### Data set of longitudinal speed of sound, formation energy and elastic constant C13 for crystals that contain lead

For 12 crystals that contain lead, the table reports the longitudinal speed of sound, formation energy and elastic constant C13. These are calculated values: the unnamed code was used with PBE throughout. Please keep in mind that the mean atomic mass follows from the formula alone and did not come out of the calculations.

```
crystal             longitudinal speed of sound (km/s)  formation energy (eV/atom)  C13 (GPa)  mean atomic mass (u)
Ge3Pb (P-4m2)                                      3.5                        0.18      31.91                   106
HfTi2Pb3O9 (P4mm)                                  3.6                       -2.36      55.79                    69
SrSn2PbO6 (P4/mmm)                                 5.8                       -1.73      82.26                    63
Ti2SnPb3O9 (P4mm)                                  3.9                       -1.99      50.42                    65
MoPb2 (P6_222)                                     3.3                        0.72      67.97                   170
CdPbS2 (R-3m)                                      3.7                       -0.53      45.81                    96
ZrTiPb2O6 (P4/mmm)                                 5.9                       -2.33     100.86                    65
Ba2TiPbO6 (P4mm)                                   5.2                       -2.38      62.17                    63
WPbO4 (I4_1/amd)                                   3.4                       -1.92      46.14                    76
Pb4TeSe3 (R3m)                                     2.5                       -0.50      20.78                   149
HfPbO3 (P4/mbm)                                    5.2                       -2.49     103.39                    87
SnPb2Se3 (P-3m1)                                   3.4                       -0.52      35.37                   128
```

Looking at the elastic constant C13 and the longitudinal speed of sound side by side, the two tend to rise together. Compare MoPb2 with CdPbS2. Although MoPb2 has the higher elastic constant C13 (67.97 GPa, against 45.81 GPa for CdPbS2), its longitudinal speed of sound of 3.3 km/s is lower than the 3.7 km/s of CdPbS2. Averaged over the 7 crystals that contain oxygen, the elastic constant C13 is 71.58 GPa. For the remaining crystals the mean is 40.37 GPa.